Listed here are 13 crystals of two elements together with their formation energy, volume per atom and elastic constant C13, which were computed with PBE using the unnamed plane-wave code. Volumes from PBE tend to come out slightly larger than measured ones, which makes the densities slightly too low.

| crystal | structure | formation energy (eV/atom) | volume per atom (Å³) | C13 (GPa) |
|---|---|---|---|---|
| Bi5Sb3 | R3m | -0.001 | 35.2 | 20 |
| Ge3Sb4 | P6_3/m | 0.245 | 34.6 | 22 |
| Ge5Sn7 | P3m1 | 0.080 | 31.2 | 19 |
| B2Te5 | I4/m | 0.198 | 28.0 | 7 |
| Na2Zn | I4/mcm | 0.028 | 27.4 | 7 |
| SnO2 | P3_121 | -1.306 | 18.5 | 10 |
| Si5C | P3m1 | 0.268 | 17.0 | 54 |
| Ag2F | CdI2 type | -0.696 | 15.5 | 70 |
| Al5Mo | P6_322 | -0.245 | 15.5 | 57 |
| WC | P6_3mc | 0.473 | 12.8 | 253 |
| NbO2 | rutile | -2.509 | 12.0 | 166 |
| Ga2O3 | R-3c | -1.794 | 10.1 | 114 |
| Si2B13 | R-3m | 0.256 | 9.0 | 28 |

There is a general tendency for the volume per atom to be smaller in crystals whose elastic constant C13 is higher. The tendency does not hold for every pair. Bi5Sb3 has the higher elastic constant C13 (20 GPa against 7 GPa for Na2Zn), yet its volume per atom of 35.2 Å³ is larger than that of Na2Zn, at 27.4 Å³.